### Minimum direct gap and effective electron mass in crystals that contain nitrogen

VASP calculations with PBE provided the minimum direct gap and effective electron mass of the 11 crystals that contain nitrogen in the table. The structures used here had been relaxed previously with a separate method, r2SCAN.

| crystal | structure | minimum direct gap (eV) | electron mass (mₑ) |
|---|---|---|---|
| AlIn3N4 | Pc | 0.5 | 0.08 |
| Sn3N4 | Fd-3m | 0.5 | 0.09 |
| ScIn3N4 | Pc | 0.9 | 0.16 |
| ScAlIn2N4 | Cm | 1.4 | 0.21 |
| Al4As2PN | I-4 | 1.0 | 0.21 |
| YScInN3 | I4mm | 0.7 | 0.30 |
| B3PN2 | Imm2 | 0.8 | 0.33 |
| Lu2Sc2Ga2InN7 | Imm2 | 1.1 | 0.34 |
| Si3N4 | Fd-3m | 3.5 | 0.39 |
| Ge3N4 | Fd-3m | 2.3 | 0.40 |
| ZnSiN2 | R-3m | 2.8 | 0.43 |

Of the crystals listed, ZnSiN2 has the largest effective electron mass (0.43 mₑ) and AlIn3N4 the smallest (0.08 mₑ). Where the minimum direct gap is larger, the effective electron mass is mostly larger too. Although ScAlIn2N4 has a larger minimum direct gap than B3PN2 (1.4 eV and 0.8 eV), its effective electron mass of 0.21 mₑ is smaller than the 0.33 mₑ of B3PN2. ScIn3N4 and YScInN3 also run counter to the tendency. Although ScIn3N4 has the larger minimum direct gap, at 0.9 eV compared with 0.7 eV, its effective electron mass of 0.16 mₑ is smaller than the 0.30 mₑ of YScInN3. Moving one element down its group gives the series Si3N4 0.39 mₑ, Ge3N4 0.40 mₑ, Sn3N4 0.09 mₑ, along which the effective electron mass shows no consistent direction.